Calculated density, elastic constant C11 and shear modulus of crystals of two elements

The table lists the density, elastic constant C11 and shear modulus of 10 crystals of two elements, calculated with PBE in GPAW 26.7.0. PBE usually gives volumes slightly larger than measured, and so densities slightly too low.

| crystal | structure | density (g/cm³) | C11 (GPa) | shear modulus (GPa) |
|---|---|---|---|---|
| SiGe | R-3m | 3.8 | 154.67 | 54.6 |
| ZnO | wurtzite | 5.5 | 189.08 | 41.2 |
| SnO2 | Pa-3 | 7.3 | 311.19 | 98.7 |
| TiAs | rock salt | 5.8 | 274.87 | 61.6 |
| BeS | wurtzite | 2.3 | 185.63 | 64.6 |
| LuAl2 | cubic Laves | 6.5 | 180.41 | 62.1 |
| GaH3 | Fd-3m | 2.3 | 63.67 | 28.6 |
| Al2Pd | antifluorite | 5.1 | 146.60 | 33.2 |
| InSb | wurtzite | 5.4 | 65.62 | 19.3 |
| AlNi | CsCl type | 5.9 | 205.15 | 71.2 |

A higher density tended to go with a higher elastic constant C11. InSb (density 5.4 g/cm³, elastic constant C11 65.62 GPa) and BeS (density 2.3 g/cm³, elastic constant C11 185.63 GPa) did not fit: the crystal with the higher density had the lower elastic constant C11. For ZnO the density was 5.5 g/cm³ and the elastic constant C11 189.08 GPa. For InSb the density was close, at 5.4 g/cm³, but the elastic constant C11 was 65.62 GPa.